The table below lists change in volume per atom, substitution energy and distance to the site's neighbours for 12 silver-doped crystals, all calculated with PBEsol in GPAW.

| crystal | crystal structure | defect | change in volume (%) | substitution energy (eV) | mean distance to neighbours (Å) |
|---|---|---|---|---|---|
| TlMo3Se3 | P6_3/m | Ag-doped, cell of 28 atoms | -0.68 | 1.33 | 3.4425 |
| GePb | P3m1 | Ag-doped, cell of 24 atoms | -2.12 | 0.50 | 3.4349 |
| SnPb | R-3m | Ag-doped, cell of 32 atoms | -1.20 | 0.00 | 3.2714 |
| Li | hcp | Ag-doped, cell of 72 atoms | -1.42 | -0.44 | 2.9185 |
| Au | fcc | Ag-doped, cell of 27 atoms | -0.15 | -0.19 | 2.8910 |
| Ti3Au | Pm-3n | Ag-doped, cell of 32 atoms | 0.16 | 1.48 | 2.8326 |
| Ni2Ir3RuSi3 | P3m1 | Ag-doped, cell of 36 atoms | 0.92 | 1.53 | 2.6669 |
| MgS | NiAs type | Ag-doped, cell of 36 atoms | 0.31 | 3.57 | 2.6443 |
| Al2Cu | I4/mcm | Ag-doped, cell of 24 atoms | 2.43 | 0.68 | 2.6237 |
| ZnCd3Se4 | P3m1 | Ag-doped, cell of 32 atoms | -0.83 | 1.60 | 2.5642 |
| HfSiO4 | I4_1/amd | Ag-doped, cell of 36 atoms | 0.95 | 14.17 | 2.2982 |
| Li2PtH4 | I4/mmm | Ag-doped, cell of 28 atoms | -0.11 | 2.76 | 1.6892 |

In general, a larger distance to the site's neighbours goes with a lower substitution energy in this table. An exception shows up with Ag-doped TlMo3Se3, whose distance to the site's neighbours of 3.4425 Å is larger than that of Ag-doped Au (2.8910 Å). Its substitution energy, 1.33 eV, is nonetheless higher than the -0.19 eV of Ag-doped Au.